For 7 crystals of three elements, we calculated the band gap and electronic permittivity with PBE+D3(BJ), using Quantum ESPRESSO. The results are collected in the table. Before these calculations, the structures had been relaxed with another method, PBE. The column with the mean atomic mass was not calculated in the simulations but taken from the formula of each crystal.

| crystal | mean atomic mass (u) | band gap (eV) | electronic relative permittivity |
|---|---|---|---|
| MgZnF4 (Cmmm) | 27.61 | 4.9 | 2.24 |
| Al2AsP (P-4m2) | 39.96 | 1.3 | 8.83 |
| Be4Se3S (P-43m) | 38.13 | 2.6 | 5.83 |
| Al3BN4 (P-43m) | 18.47 | 3.4 | 4.86 |
| LaClO (P4/nmm) | 63.45 | 4.2 | 4.29 |
| LaIO (P4/nmm) | 93.94 | 3.4 | 4.24 |
| Li2ClF (P4/mmm) | 17.08 | 6.6 | 2.53 |

If you compare the band gap and the electronic permittivity column, you will see that a larger band gap mostly goes with a lower electronic permittivity. One exception is LaClO, whose band gap of 4.2 eV is larger than the 3.4 eV of LaIO, whilst its electronic permittivity, 4.29, is higher than 4.24. Of all crystals in the table, Li2ClF has the largest band gap (6.6 eV), and Al2AsP has the smallest band gap (1.3 eV).